All values in the table below are results of calculations with EAM in LAMMPS. They give the elastic constant C44, mean nearest-neighbour distance and elastic constant C11 of 12 crystals of two elements.

```
crystal              C44 (GPa)  mean nearest-neighbour distance (Å)  C11 (GPa)
CoAg2 (CdI2 type)         40.6                                2.702        210
AlPd7 (Fm-3m)             64.6                                2.764        209
ZrFe2 (cubic Laves)      111.0                                2.579        329
ZrCo2 (cubic Laves)       76.3                                2.592        228
Ni7Cu (Fm-3m)            122.0                                2.497        239
Cu3Pt2 (I4/mmm)           82.8                                2.570        216
Cu7Pd (Fm-3m)             61.2                                2.588        146
FeAg3 (Fm-3m)             59.7                                2.749         99
CoAu3 (Cu3Au type)        61.4                                2.798        212
TiPt (CsCl type)          78.7                                2.787        174
Au5Pd3 (P4mm)             52.3                                2.807        231
AlAg (P4/mmm)             38.9                                2.859        135
```

Crystals with a larger mean nearest-neighbour distance tend to have a lower elastic constant C44. Of CoAu3 and CoAg2, it is CoAu3 that has the larger mean nearest-neighbour distance (2.798 Å, against 2.702 Å for CoAg2). Its elastic constant C44, however, is higher: 61.4 GPa against 40.6 GPa. Of all crystals listed, Ni7Cu has the highest elastic constant C44 (122.0 GPa) and AlAg the lowest (38.9 GPa).